### Computed values for crystals that contain antimony: Poisson's ratio and shear modulus

Calculations with MACE-MPA-0 in MACE 0.3.16 give the Poisson's ratio and shear modulus for each of the 7 crystals that contain antimony in the table.

| crystal | Poisson's ratio | shear modulus (GPa) |
|---|---|---|
| In3SbN2 (I-4m2) | 0.432 | 10 |
| Ti2AgSbO6 (R3) | 0.339 | 13 |
| AlSb3As2P2 (Pm) | 0.340 | 15 |
| LiSbO2 (R-3m) | 0.397 | 18 |
| Al3InSb2As2 (Amm2) | 0.298 | 25 |
| SnSb2O6 (P-31m) | 0.329 | 36 |
| Mg2TaSb3O12 (Cmm2) | 0.260 | 93 |

The highest shear modulus belongs to Mg2TaSb3O12, at 93 GPa. The lowest shear modulus belongs to In3SbN2, at 10 GPa. Crystals with a higher Poisson's ratio tend to have a lower shear modulus, though not without exception. Not every pair follows the tendency. LiSbO2 has the higher Poisson's ratio (0.397, compared with 0.339 for Ti2AgSbO6), yet its shear modulus is higher (18 GPa, compared with 13 GPa).